The following 9 crystals of space group P4/mmm that contain bismuth are listed with their band gap and maximum zone-centre phonon frequency without LO shift, as calculated with PBEsol in the program VASP.

```
crystal     band gap (eV)  max. phonon at Γ, no LO shift (cm⁻¹)
CsBi                0.000                                 89.82
AlTlBi2             0.000                                100.54
GaAuBi2             0.000                                101.74
AlGaBi2             0.000                                145.10
Cs2LiBiCl6          1.311                                255.58
LiBi                0.000                                268.98
NaTi2BiO6           1.943                                767.60
NaZr2BiO6           1.848                                770.82
NaHf2BiO6           1.981                                802.47
```

The band gap generally follows the maximum zone-centre phonon frequency without LO shift. A higher maximum zone-centre phonon frequency without LO shift usually comes with a larger band gap, though not in every case. LiBi and Cs2LiBiCl6 go against this tendency. The maximum zone-centre phonon frequency without LO shift of LiBi is higher (268.98 cm⁻¹ against 255.58 cm⁻¹), while its band gap is smaller: 0.000 eV against 1.311 eV.